# Crystals of space group P2_1/m: volume per atom and minimum direct gap

This brief covers 9 crystals of space group P2_1/m. The volume per atom and minimum direct gap in the table come from my PBE calculations in VASP. The mean atomic mass needs no calculation. It is fixed by the formula.

| crystal | volume per atom (Å³) | mean atomic mass (u) | minimum direct gap (eV) |
|---|---|---|---|
| NaHO | 11.2 | 13.3 | 2.9 |
| Li4H3IO3 | 13.8 | 18.7 | 4.4 |
| ZrTiS4 | 19.2 | 44.6 | 0.6 |
| Y2O3 | 13.9 | 45.2 | 2.9 |
| Ge2SnN4 | 14.1 | 45.7 | 0.9 |
| WMoO6 | 14.5 | 47.0 | 0.2 |
| CdSnO2 | 18.0 | 65.8 | 1.0 |
| ZrHfS4 | 20.4 | 66.3 | 1.2 |
| ZrTiSe4 | 22.4 | 75.8 | 0.3 |

Of all entries, ZrTiSe4 shows the largest volume per atom, 22.4 Å³. At the other end is NaHO, with 11.2 Å³. Where the mean atomic mass is higher, the volume per atom is usually larger too. Ge2SnN4 and ZrTiS4 do not fit the tendency. With 45.7 u against 44.6 u, Ge2SnN4 has the higher mean atomic mass, while its volume per atom of 14.1 Å³ is smaller than the 19.2 Å³ of ZrTiS4. With mean atomic masses of 44.6 u and 45.2 u, ZrTiS4 and Y2O3 are almost alike. Their volumes per atom, 19.2 Å³ and 13.9 Å³, are not.